Calculated values of the mean nearest-neighbour distance and surface energy for 10 films that contain tungsten are summarized below. The calculations used EAM as implemented in LAMMPS.

\begin{tabular}{lrrrr}
\hline
crystal & crystal structure & film & mean nearest-neighbour distance (Å) & surface energy (J/m²) \\
\hline
TiW3(100) & C2/m & 8.9 Å & 2.70 & 2.191 \\
TaWMo3(010) & Cm & 4.5 Å & 2.69 & 2.231 \\
TaW(010) & Cmm2 & 9.2 Å & 2.76 & 2.249 \\
WMo3(100) & C2/m & 13.3 Å & 2.71 & 2.295 \\
WMo(010) & Cmme & 4.4 Å & 2.69 & 2.356 \\
TaW3(010) & Cmmm & 9.0 Å & 2.74 & 2.403 \\
TaW6(010) & Fmmm & 4.5 Å & 2.71 & 2.463 \\
TiW4(110) & C2/m & 8.4 Å & 2.70 & 2.659 \\
W2Mo5(0001) & R-3m & 12.7 Å & 2.68 & 2.729 \\
W3Mo2(100) & C2/m & 19.5 Å & 2.71 & 3.007 \\
\hline
\end{tabular}

Of all entries, TaW(010) shows the largest mean nearest-neighbour distance and W2Mo5(0001) the smallest, at 2.76 Å and 2.68 Å respectively. Within this table, the mean nearest-neighbour distance and the surface energy show no clear relation.